optB88-vdW calculations in SIESTA 5.4.2 supply the density, Fermi velocity and band gap for the 11 crystals of space group R3m of this table.

```
crystal   density (g/cm³)  mean Fermi velocity (×10⁵ m/s)  band gap (eV)
WC                 15.246                            4.33          0.000
GaAgTeSe            6.080                            4.34          0.000
HgSnBiAs            7.210                            4.82          0.000
TaC                12.190                            3.13          0.000
NbC                 6.582                            2.94          0.000
GaAuTeSe            7.497                            4.25          0.000
PdPtSe2             9.275                            5.81          0.000
NbSbF               6.572                            4.81          0.000
NbSbCl              5.869                            4.04          0.000
PdPtS2              8.392                            5.50          0.000
PdPtTe2             9.555                            6.82          0.000
```

Of the crystals listed, WC has the highest density, at 15.246 g/cm³, and NbSbCl the lowest, at 5.869 g/cm³. Sorting the table by Fermi velocity leaves the density without a clear pattern. Such calculations leave open whether all of these crystals can be made. Several are known only on paper.